This section reports calculated values of the band gap and formation energy for 13 crystals that contain calcium. All calculations were carried out in VASP 6.6.1 at the LDA level.

| crystal | band gap (eV) | formation energy (eV/atom) |
|---|---|---|
| SrCaZrHfO6 (F-43m) | 3.4 | -3.6435 |
| Sr2CaZr3O9 (Cmmm) | 3.3 | -3.6092 |
| SrCaZrTiO6 (P-42c) | 2.8 | -3.6119 |
| Sr2CaTi3O9 (Cmmm) | 1.8 | -3.5741 |
| CaSn2O5 (Cmcm) | 1.8 | -2.3504 |
| CaZnO2 (P-4m2) | 1.8 | -2.3931 |
| CaY4CdSe8 (F-43m) | 1.1 | -1.6930 |
| CaCdSn2O4 (Pm) | 0.8 | -1.8359 |
| CaMgCo4O8 (Amm2) | 0.1 | -1.8662 |
| CaAl2 (I4/mmm) | 0.0 | -0.1738 |
| CaGeH4 (P-6m2) | 0.0 | -0.0992 |
| Ca6SiGeO2 (P4/mmm) | 0.0 | -1.7800 |
| CaIn2 (P6_3/mmc) | 0.0 | -0.5613 |

With a formation energy of -3.6435 eV/atom, SrCaZrHfO6 is nearly matched by Sr2CaTi3O9 (-3.5741 eV/atom) in this respect, yet the band gap differs markedly, being 3.4 eV for SrCaZrHfO6 and 1.8 eV for Sr2CaTi3O9. Ordering the crystals by formation energy shows that the band gap mostly runs the other way. Those with a higher formation energy usually have a smaller band gap. The trend does not hold for all pairs. The formation energy of CaY4CdSe8 is higher than that of CaMgCo4O8 (-1.6930 eV/atom against -1.8662 eV/atom), but its band gap is larger (1.1 eV against 0.1 eV). The 3 crystals that contain zirconium have a mean band gap of 3.2 eV, compared with 0.7 eV for the remaining ones.